We calculated the volume per atom and density of 12 crystals that contain oxygen with AM05 in Quantum ESPRESSO 7.5. The table reports the results.

| crystal | structure | volume per atom (Å³) | density (g/cm³) |
|---|---|---|---|
| SiO2 | rutile | 7.9 | 4.23 |
| MgZnO2 | R-3m | 9.6 | 5.27 |
| BaSrTi2O6 | Fm-3m | 12.3 | 5.63 |
| SnO2 | rutile | 12.3 | 6.77 |
| PdO | P4_2/mmc | 12.5 | 8.14 |
| Li8S3O | Pm-3m | 13.4 | 1.73 |
| TiSiN2O | P2_1 | 14.2 | 2.81 |
| BiVO4 | I4_1/amd | 14.4 | 6.24 |
| TeO2 | P4_12_12 | 15.0 | 5.90 |
| PrO2 | fluorite | 15.1 | 6.33 |
| MgCd3O4 | P3m1 | 15.3 | 5.76 |
| SnO2 | P6_222 | 22.8 | 3.66 |

Of all crystals in the table, SnO2 (P6_222) has the largest volume per atom, at 22.8 Å³. The smallest volume per atom belongs to SiO2, at 7.9 Å³. Within this set, knowing the volume per atom of a crystal says little about its density. Dividing the mean atomic mass by the volume per atom gives the density. If the mass is in u and the volume in Å³, the ratio must be multiplied by 1.6605 to obtain g/cm³. TiSiN2O and BiVO4 match closely in volume per atom, at 14.2 Å³ and 14.4 Å³ respectively. Their densities, 2.81 g/cm³ and 6.24 g/cm³, do not.